### Crystals that contain aluminium: calculated formation energy, bulk modulus, volume per atom and density

For 13 crystals that contain aluminium we calculated the formation energy, bulk modulus, volume per atom and density with PET-OMAD-S, using UPET. The results are collected in the table below. These results do not establish that each crystal can be made. Some of them exist only as calculated structures.

```
crystal,structure,formation energy (eV/atom),bulk modulus (GPa),volume per atom (Å³),density (g/cm³)
Al2Ga2In4Sb5As3,Pm,-0.13,49.2,29.2,5.3
AlInTe2,I4/mcm,-0.35,26.4,28.9,5.7
GaAlSb2,P-4m2,-0.12,47.8,28.8,4.9
AlIn4SbAs3P,P1,-0.21,55.2,27.5,5.2
Al4Sb3As,Amm2,-0.17,53.2,27.5,4.1
Al7Sb4As3,Cm,-0.23,56.0,26.3,4.1
BaLaAl4,P6/mmm,-0.27,40.2,26.2,4.1
Al6Sb3AsP2,Cm,-0.28,61.7,24.9,3.7
Al2InSbP2,Cm,-0.30,64.9,24.5,4.0
Al5Ga2Sb2As5,R3m,-0.32,60.4,24.4,4.3
TiNbAl6,Cmmm,-0.41,107.9,15.6,4.0
LuMgAlC2,P-4m2,0.14,115.6,14.8,5.6
YAlN2,R-3m,-1.42,200.0,11.2,5.3
```

The highest bulk modulus in the table belongs to YAlN2, and the lowest bulk modulus belongs to AlInTe2. Sorting by volume per atom and by bulk modulus gives broadly opposite orders, since crystals with a larger volume per atom tend to have a lower bulk modulus. When AlIn4SbAs3P and BaLaAl4 are compared, the tendency is reversed: AlIn4SbAs3P has the larger volume per atom, 27.5 Å³ against 26.2 Å³, yet its bulk modulus is higher, 55.2 GPa against 40.2 GPa. The 8 crystals that contain antimony have a mean bulk modulus of 56.1 GPa. The others average 98.0 GPa.